For 14 crystals that contain antimony, the table gives heat capacity at 300 K, elastic constant C33, minimum optical phonon frequency and linear thermal expansion coefficient at 300 K as calculated with PBEsol in Quantum ESPRESSO.

```json
[
  {"crystal": "SrAuSb", "structure": "P6_3/mmc", "isobaric heat capacity at 300 K (J/(K·mol of atoms))": 24.88, "C33 (GPa)": 60.11, "min. optical phonon at Γ (cm⁻¹)": 19.6, "linear thermal expansion at 300 K (×10⁻⁶/K)": 15},
  {"crystal": "InSb", "structure": "wurtzite", "isobaric heat capacity at 300 K (J/(K·mol of atoms))": 24.23, "C33 (GPa)": 83.70, "min. optical phonon at Γ (cm⁻¹)": 27.7, "linear thermal expansion at 300 K (×10⁻⁶/K)": 5},
  {"crystal": "InAlSb2", "structure": "P3m1", "isobaric heat capacity at 300 K (J/(K·mol of atoms))": 23.57, "C33 (GPa)": 98.09, "min. optical phonon at Γ (cm⁻¹)": 34.5, "linear thermal expansion at 300 K (×10⁻⁶/K)": 4},
  {"crystal": "SrZnSbF", "structure": "P4/nmm", "isobaric heat capacity at 300 K (J/(K·mol of atoms))": 24.33, "C33 (GPa)": 62.27, "min. optical phonon at Γ (cm⁻¹)": 41.3, "linear thermal expansion at 300 K (×10⁻⁶/K)": 18},
  {"crystal": "SrCd2Sb2", "structure": "P-3m1", "isobaric heat capacity at 300 K (J/(K·mol of atoms))": 24.88, "C33 (GPa)": 65.01, "min. optical phonon at Γ (cm⁻¹)": 42.5, "linear thermal expansion at 300 K (×10⁻⁶/K)": 14},
  {"crystal": "CaCd2Sb2", "structure": "P-3m1", "isobaric heat capacity at 300 K (J/(K·mol of atoms))": 24.83, "C33 (GPa)": 71.22, "min. optical phonon at Γ (cm⁻¹)": 45.2, "linear thermal expansion at 300 K (×10⁻⁶/K)": 16},
  {"crystal": "BaAuSb", "structure": "P6_3/mmc", "isobaric heat capacity at 300 K (J/(K·mol of atoms))": 25.00, "C33 (GPa)": 61.44, "min. optical phonon at Γ (cm⁻¹)": 46.4, "linear thermal expansion at 300 K (×10⁻⁶/K)": 14},
  {"crystal": "Al2SbP", "structure": "P3m1", "isobaric heat capacity at 300 K (J/(K·mol of atoms))": 21.95, "C33 (GPa)": 137.62, "min. optical phonon at Γ (cm⁻¹)": 64.4, "linear thermal expansion at 300 K (×10⁻⁶/K)": 3},
  {"crystal": "Ba2SbCl", "structure": "R-3m", "isobaric heat capacity at 300 K (J/(K·mol of atoms))": 25.62, "C33 (GPa)": 22.18, "min. optical phonon at Γ (cm⁻¹)": 72.4, "linear thermal expansion at 300 K (×10⁻⁶/K)": 28},
  {"crystal": "CaMg2Sb2", "structure": "P-3m1", "isobaric heat capacity at 300 K (J/(K·mol of atoms))": 24.03, "C33 (GPa)": 69.52, "min. optical phonon at Γ (cm⁻¹)": 78.0, "linear thermal expansion at 300 K (×10⁻⁶/K)": 14},
  {"crystal": "BaSb2O6", "structure": "P-31m", "isobaric heat capacity at 300 K (J/(K·mol of atoms))": 19.12, "C33 (GPa)": 103.98, "min. optical phonon at Γ (cm⁻¹)": 91.8, "linear thermal expansion at 300 K (×10⁻⁶/K)": 5},
  {"crystal": "Al2SbP", "structure": "R-3m", "isobaric heat capacity at 300 K (J/(K·mol of atoms))": 23.95, "C33 (GPa)": 133.99, "min. optical phonon at Γ (cm⁻¹)": 110.9, "linear thermal expansion at 300 K (×10⁻⁶/K)": 14},
  {"crystal": "SrSb2O6", "structure": "P-31m", "isobaric heat capacity at 300 K (J/(K·mol of atoms))": 18.98, "C33 (GPa)": 101.19, "min. optical phonon at Γ (cm⁻¹)": 124.1, "linear thermal expansion at 300 K (×10⁻⁶/K)": 6},
  {"crystal": "MoSb", "structure": "WC type", "isobaric heat capacity at 300 K (J/(K·mol of atoms))": 23.92, "C33 (GPa)": 299.26, "min. optical phonon at Γ (cm⁻¹)": 237.2, "linear thermal expansion at 300 K (×10⁻⁶/K)": 6}
]
```

Ba2SbCl has the highest heat capacity at 300 K, 25.62 J/(K·mol of atoms), and SrSb2O6 the lowest, 18.98 J/(K·mol of atoms). In most cases, the crystals with the higher heat capacity at 300 K have the lower elastic constant C33. MoSb and SrSb2O6 run against this: MoSb has the higher heat capacity at 300 K (23.92 J/(K·mol of atoms) against 18.98 J/(K·mol of atoms)), yet its elastic constant C33 is higher (299.26 GPa against 101.19 GPa). Likewise, Al2SbP (R-3m) combines a higher heat capacity at 300 K than InAlSb2 (23.95 J/(K·mol of atoms) against 23.57 J/(K·mol of atoms)) with a higher elastic constant C33 (133.99 GPa against 98.09 GPa). For CaMg2Sb2, heat capacity at 300 K 24.03 J/(K·mol of atoms) and elastic constant C33 69.52 GPa, for MoSb, 23.92 J/(K·mol of atoms) and 299.26 GPa: close in heat capacity at 300 K, clearly apart in elastic constant C33.